Calculations with r2SCAN+D3(BJ) in the unnamed plane-wave code gave the mean nearest-neighbour distance and minimum optical phonon frequency of the 13 crystals that contain sulfur listed here.

```
crystal,structure,mean nearest-neighbour distance (Å),min. optical phonon at Γ (cm⁻¹)
SiS2,P2_1/c,2.128,83
WMoSe2S2,P-6m2,2.466,28
SnS2,Ibam,2.417,64
W2MoS6,P3m1,2.403,22
WS2,P6_3/mmc,2.404,26
CdS,P6_3mc,2.532,25
Mg4CdSe4S,Imm2,2.536,44
In4Se3S,P3m1,2.613,18
ZrHfSe2S2,P3m1,2.594,24
ZrHf2S6,P-3m1,2.548,20
WS2,R3m,2.404,300
H5C9SClO,P-1,1.266,57
As4Te4SeS,P2/m,2.769,15
```

Of all entries, the mean nearest-neighbour distance of As4Te4SeS was largest (2.769 Å), and that of H5C9SClO was smallest (1.266 Å). Mean nearest-neighbour distance and minimum optical phonon frequency tended to move in opposite directions: where the mean nearest-neighbour distance was larger, the minimum optical phonon frequency was mostly lower. Against this tendency, the minimum optical phonon frequency of Mg4CdSe4S (44 cm⁻¹) was higher than that of W2MoS6 (22 cm⁻¹), even though its mean nearest-neighbour distance was larger (2.536 Å against 2.403 Å). WS2 (R3m) also departed from the tendency when compared with H5C9SClO. Its mean nearest-neighbour distance was larger (2.404 Å against 1.266 Å), but its minimum optical phonon frequency was higher (300 cm⁻¹ against 57 cm⁻¹). The mean nearest-neighbour distance of W2MoS6 (2.403 Å) was close to that of WS2 (R3m) (2.404 Å). Their minimum optical phonon frequency, however, was clearly different, at 22 cm⁻¹ and 300 cm⁻¹.